**Calculated distance to the site's neighbours, substitution energy and change in volume per atom of point defects in crystals that contain sulfur**

We report here the distance to the site's neighbours, substitution energy and change in volume per atom of 10 point defects in crystals that contain sulfur. Each value comes from a PET-OMat-S calculation run in UPET.

```
crystal  crystal structure                      defect  mean distance to neighbours (Å)  substitution energy (eV)  change in volume (%)
CuCSN               P6_3mc  Cd-doped, cell of 32 atoms                             2.15                     0.295                   4.0
PtS               P4_2/mmc  Si-doped, cell of 32 atoms                             2.33                     1.058                   0.4
Zn5SeS4                I-4  Ga-doped, cell of 30 atoms                             2.35                     1.065                   0.3
SnS                   Pnma  Re-doped, cell of 32 atoms                             2.37                     3.178                  −2.6
Zn2SeS              P6_3mc  Ga-doped, cell of 32 atoms                             2.44                     0.908                   0.5
Mg2SeS               F-43m   P-doped, cell of 32 atoms                             2.48                     2.848                   1.0
GeCS4                  I-4  Sb-doped, cell of 30 atoms                             2.50                     1.208                   2.3
MgHg4S5                R3m  In-doped, cell of 30 atoms                             2.52                    −1.018                   0.1
CoSbS               Pmn2_1  Ga-doped, cell of 24 atoms                             2.60                     1.307                   3.8
SrB4S7              Pmn2_1   K-doped, cell of 48 atoms                             3.35                     2.289                   0.9
```

No clear connection between the distance to the site's neighbours and the change in volume per atom can be seen in these data. Si-doped PtS and Re-doped SnS have nearly the same distance to the site's neighbours (2.33 Å and 2.37 Å), but their change in volume per atom differs clearly: 0.4 % against −2.6 %. Of all entries, Re-doped SnS shows the smallest change in volume per atom, −2.6 %, and Cd-doped CuCSN the largest, 4.0 %.

Each defect is taken as neutral, and its energy is computed for atoms exchanged with the pure elements.